For 9 films that contain oxygen we computed the band gap, electron affinity and ionisation energy at the RPBE level in GPAW 26.7.0. The results are given in the following table. The geometries come from an earlier relaxation with PBEsol.

```json
[
  {"crystal": "AgIO4(100)", "crystal structure": "I-42m", "film": "13.0 Å", "band gap (eV)": 0.36, "electron affinity (eV)": 6.1, "ionisation energy (eV)": 6.481},
  {"crystal": "Ta2O5(010)", "crystal structure": "Cmmm", "film": "19.5 Å", "band gap (eV)": 0.77, "electron affinity (eV)": 4.7, "ionisation energy (eV)": 5.466},
  {"crystal": "Ga2O3(100)", "crystal structure": "C2/m", "film": "11.9 Å", "band gap (eV)": 2.24, "electron affinity (eV)": 4.8, "ionisation energy (eV)": 7.021},
  {"crystal": "GeO2(001)", "crystal structure": "Pbcn", "film": "4.8 Å", "band gap (eV)": 3.57, "electron affinity (eV)": 4.6, "ionisation energy (eV)": 8.154},
  {"crystal": "ZrO2(100)", "crystal structure": "–", "film": "8 Å, O at the surface", "band gap (eV)": 3.72, "electron affinity (eV)": 3.5, "ionisation energy (eV)": 7.191},
  {"crystal": "Li2GeO3(100)", "crystal structure": "Cmc2_1", "film": "4.8 Å", "band gap (eV)": 3.79, "electron affinity (eV)": 2.1, "ionisation energy (eV)": 5.922},
  {"crystal": "HfO2(100)", "crystal structure": "P4_2/nmc", "film": "10.7 Å", "band gap (eV)": 3.81, "electron affinity (eV)": 1.7, "ionisation energy (eV)": 5.504},
  {"crystal": "LiTaO3(11-20)", "crystal structure": "R3c", "film": "5.1 Å", "band gap (eV)": 3.83, "electron affinity (eV)": 2.3, "ionisation energy (eV)": 6.135},
  {"crystal": "Al2O3(100)", "crystal structure": "–", "film": "12 Å, Al at the surface", "band gap (eV)": 4.52, "electron affinity (eV)": 2.2, "ionisation energy (eV)": 6.766}
]
```

There is a tendency for a larger band gap to come with a smaller electron affinity, with some exceptions. For LiTaO3(11-20) against Li2GeO3(100) it works the other way: the larger band gap belongs to LiTaO3(11-20) (3.83 eV against 3.79 eV), but the electron affinity of LiTaO3(11-20) is larger (2.3 eV against 2.1 eV).